**Crystals of space group Amm2: volume per atom, Young's modulus and minimum optical phonon frequency**

For 9 crystals of space group Amm2 we calculated the volume per atom, Young's modulus and minimum optical phonon frequency with PET-OMat-S, running UPET 0.3.1, and the results are summarised below.

```
crystal	volume per atom (Å³)	Young's modulus (GPa)	min. optical phonon at Γ (cm⁻¹)
ZrMoH	13.5	154	158
Fe2CoNiPd2	12.8	191	117
TaNb4N5	11.1	525	108
TiNbAl3RhRu4	14.4	261	95
Hf2NiCu	16.6	108	94
WGeO5	13.0	200	83
Y2GaRe4GeC2	16.3	164	82
Y2Re4GeSnC2	17.2	144	66
Mg5Ag3	19.6	52	57
```

The volume per atom generally runs against the Young's modulus: where one is higher, the other is usually smaller. Not every pair fits. TiNbAl3RhRu4 has a Young's modulus of 261 GPa and Fe2CoNiPd2 one of 191 GPa, yet the volume per atom of TiNbAl3RhRu4 (14.4 Å³) is larger than that of Fe2CoNiPd2 (12.8 Å³). Of these crystals, TaNb4N5 has the highest Young's modulus, at 525 GPa, whilst Mg5Ag3 has the lowest Young's modulus, at 52 GPa.